Using MACE 0.3.16 at the MACE-MPA-0+D3(BJ) level, we calculated the Debye temperature and Poisson's ratio of 16 crystals of space group C2/m. The table summarizes the results. Unlike the other columns, the mean atomic mass comes directly from the formula, not from the calculations. The calculations leave open whether every crystal listed can be made. A number of them have not been realised outside computation.

\begin{tabular}{lrrr}
\hline
crystal & mean atomic mass (u) & elastic Debye temperature (K) & Poisson's ratio \\
\hline
Mg4ZnO5 & 24 & 788.8 & 0.225 \\
Y2Sc2AlN5 & 36 & 711.2 & 0.227 \\
Sc2AlGa2N5 & 33 & 673.4 & 0.294 \\
MgTiO3 & 24 & 654.3 & 0.305 \\
MgZn4O5 & 37 & 551.6 & 0.316 \\
AlGaCu2O4 & 36 & 509.2 & 0.325 \\
ZnSiO3 & 28 & 505.3 & 0.258 \\
Sr4MgZnB4O12 & 31 & 504.5 & 0.293 \\
Zn2AlGaIn2O8 & 42 & 504.4 & 0.312 \\
LaMg2TaO6 & 46 & 396.5 & 0.340 \\
AlIn2Cu3O6 & 45 & 391.8 & 0.354 \\
Mg2ZnCdSe2S2 & 56 & 357.2 & 0.268 \\
La2YCu3O6 & 54 & 323.1 & 0.365 \\
LaTaSn2O6 & 65 & 312.7 & 0.316 \\
Sc2Se3 & 65 & 288.1 & 0.273 \\
Bi2Sb2Te5S & 133 & 166.4 & 0.280 \\
\hline
\end{tabular}

In most cases, the Debye temperature is lower where the mean atomic mass is higher. Y2Sc2AlN5 departs from this trend: its mean atomic mass of 36 u exceeds the 28 u of ZnSiO3, yet its Debye temperature of 711.2 K is higher than the 505.3 K of ZnSiO3. Averaged over the 3 crystals that contain lanthanum, the Debye temperature is 344.1 K. The remaining crystals average 508.2 K. With 788.8 K, Mg4ZnO5 shows the highest Debye temperature. Bi2Sb2Te5S shows the lowest, with 166.4 K.